Density of states near the Fermi level and Fermi velocity of crystals of two elements from calculation

The density of states near the Fermi level and Fermi velocity in this table belong to 18 crystals of two elements and result from calculations with PBEsol in FLEUR MaX-R8.1. All calculations use geometries relaxed beforehand with PBE. Unlike the other columns, the mean atomic mass comes from the chemical formula, not from a calculation.

| crystal | structure | DOS within 0.2 eV of the Fermi level (states/eV per atom) | mean atomic mass (u) | mean Fermi velocity (×10⁵ m/s) |
|---|---|---|---|---|
| CoO | rock salt | 1.9 | 37.47 | 1.11 |
| TiH2 | fluorite | 0.6 | 16.63 | 1.91 |
| Co3Ag | Cu3Au type | 1.2 | 71.17 | 2.89 |
| Mg2Co | CdI2 type | 0.8 | 35.85 | 3.16 |
| TaMo3 | Cu3Au type | 1.5 | 117.20 | 3.34 |
| YHg | CsCl type | 1.0 | 144.75 | 3.69 |
| Hf2Cu | I4/mmm | 0.5 | 140.18 | 3.79 |
| TiPt | CsCl type | 1.4 | 121.47 | 3.83 |
| TaRu3 | Cu3Au type | 1.2 | 121.04 | 4.67 |
| ScTe | rock salt | 0.8 | 86.28 | 5.42 |
| TaAg | Cmmm | 0.7 | 144.41 | 5.59 |
| WMo | R-3m | 0.8 | 139.90 | 6.61 |
| ScAl3 | Cu3Au type | 0.3 | 31.48 | 6.96 |
| AlCu | CsCl type | 0.3 | 45.26 | 8.89 |
| Mg3Sn | Cu3Au type | 0.4 | 47.91 | 9.58 |
| SiC | WC type | 0.3 | 20.05 | 10.83 |
| SiPb | rock salt | 0.6 | 117.64 | 13.33 |
| CdAg | CsCl type | 0.3 | 110.14 | 14.36 |

With Fermi velocities of 3.79 ×10⁵ m/s and 3.83 ×10⁵ m/s, Hf2Cu and TiPt are close in Fermi velocity, yet their densities of states near the Fermi level (0.5 states/eV per atom against 1.4 states/eV per atom) are clearly apart. In general, a higher Fermi velocity goes with a lower density of states near the Fermi level in this table. Compare TaRu3 and TiH2: the Fermi velocity is 4.67 ×10⁵ m/s for TaRu3 and 1.91 ×10⁵ m/s for TiH2, while the density of states near the Fermi level is 1.2 states/eV per atom and 0.6 states/eV per atom. So TaRu3 has the higher Fermi velocity but a higher density of states near the Fermi level. Another exception appears for WMo and Hf2Cu. The Fermi velocity of WMo is higher than that of Hf2Cu, at 6.61 ×10⁵ m/s versus 3.79 ×10⁵ m/s, but WMo has a higher density of states near the Fermi level: 0.8 states/eV per atom compared with 0.5 states/eV per atom. The mean density of states near the Fermi level is 1.3 states/eV per atom for the 3 crystals that contain cobalt and 0.7 states/eV per atom for the rest.